For 9 crystals of space group R32 that contain tungsten, the elastic constant C13, transverse speed of sound and volume per atom below were calculated with PBEsol in the unnamed plane-wave code.

| crystal | C13 (GPa) | transverse speed of sound (km/s) | volume per atom (Å³) |
|---|---|---|---|
| Ta3Al2W3 | 170.2 | 2.619 | 16.1 |
| Ti3W5 | 207.4 | 1.858 | 15.9 |
| Ti3Al2W3 | 139.5 | 2.627 | 15.5 |
| TaW2N3 | 245.2 | 3.581 | 10.2 |
| VW2N3 | 225.2 | 4.195 | 9.5 |
| Al2W3Mo3 | 174.8 | 3.363 | 15.0 |
| Nb3W5 | 229.0 | 2.264 | 16.6 |
| W5Mo3 | 239.1 | 2.831 | 15.8 |
| Nb3Al2W3 | 164.4 | 2.943 | 16.0 |

- Crystals with a larger volume per atom mostly have a lower transverse speed of sound.
- An exception: Ta3Al2W3 has a larger volume per atom than Ti3W5 (16.1 Å³ against 15.9 Å³), and still its transverse speed of sound of 2.619 km/s is higher than that of Ti3W5, 1.858 km/s.
- Of these, Nb3W5 has the largest volume per atom (16.6 Å³) and VW2N3 the smallest volume per atom (9.5 Å³).